The longitudinal speed of sound, Debye temperature and maximum zone-centre phonon frequency without LO shift shown below for 9 crystals that contain cadmium were calculated with PET-OMat-S, with every run done in UPET.

```
crystal,structure,longitudinal speed of sound (km/s),elastic Debye temperature (K),"max. phonon at Γ, no LO shift (cm⁻¹)"
CdHg5Te6,Pm,2.798,149.4,135
MnCdTe2,P-3m1,3.055,141.2,143
MgZnCd2Te4,Amm2,3.308,173.8,246
MgZnCd2Te4,Cm,3.310,173.2,243
Cd5Hg3Se4S4,R3m,3.394,180.2,270
MgCd3Te2Se2,P3m1,3.413,175.1,264
LiLaCdAs2,Pmmm,3.873,251.9,327
MgZn2CdS4,Amm2,5.052,307.8,331
Ti3CdN,Pm-3m,6.268,456.7,600
```

Ti3CdN has the highest longitudinal speed of sound in the set, at 6.268 km/s, while the lowest longitudinal speed of sound belongs to CdHg5Te6, at 2.798 km/s. In this set, a higher longitudinal speed of sound generally comes with a higher maximum zone-centre phonon frequency without LO shift, although the relation is not strict. Compare MgZnCd2Te4 (Cm) and MgZnCd2Te4 (Amm2). The longitudinal speed of sound of MgZnCd2Te4 (Cm) (3.310 km/s) is higher than that of MgZnCd2Te4 (Amm2) (3.308 km/s), but the maximum zone-centre phonon frequency without LO shift of MgZnCd2Te4 (Cm) (243 cm⁻¹) is lower than that of MgZnCd2Te4 (Amm2) (246 cm⁻¹). Among the crystals that contain tellurium, 5 in number, the mean longitudinal speed of sound is 3.177 km/s, against 4.647 km/s among the others.